Longitudinal speed of sound and density of crystals of four elements from calculation

The table below lists the longitudinal speed of sound and density of 7 crystals of four elements. I calculated all values with PBEsol in VASP 6.6.1.

| crystal | longitudinal speed of sound (km/s) | density (g/cm³) |
|---|---|---|
| RbKPtI6 (F-43m) | 1.996 | 5.25 |
| Zn3HgTe2Se2 (Pmm2) | 3.619 | 6.31 |
| Ba6AsPN2 (Fm-3m) | 3.905 | 5.26 |
| Ga4B2Sb3As3 (P3m1) | 4.476 | 5.49 |
| Y4TeSeO4 (Cmmm) | 4.932 | 5.80 |
| V4Co4SiGe3 (P-43m) | 6.821 | 7.13 |
| HfNbV2N4 (P3m1) | 7.813 | 9.24 |

As a tendency, the density and the longitudinal speed of sound rise together in this table. Zn3HgTe2Se2 and Ga4B2Sb3As3 go against this: with 6.31 g/cm³ against 5.49 g/cm³, Zn3HgTe2Se2 has the higher density, while its longitudinal speed of sound (3.619 km/s) is lower than that of Ga4B2Sb3As3 (4.476 km/s).

These calculations cannot tell us whether every one of these crystals can actually be made. Some are known only on paper.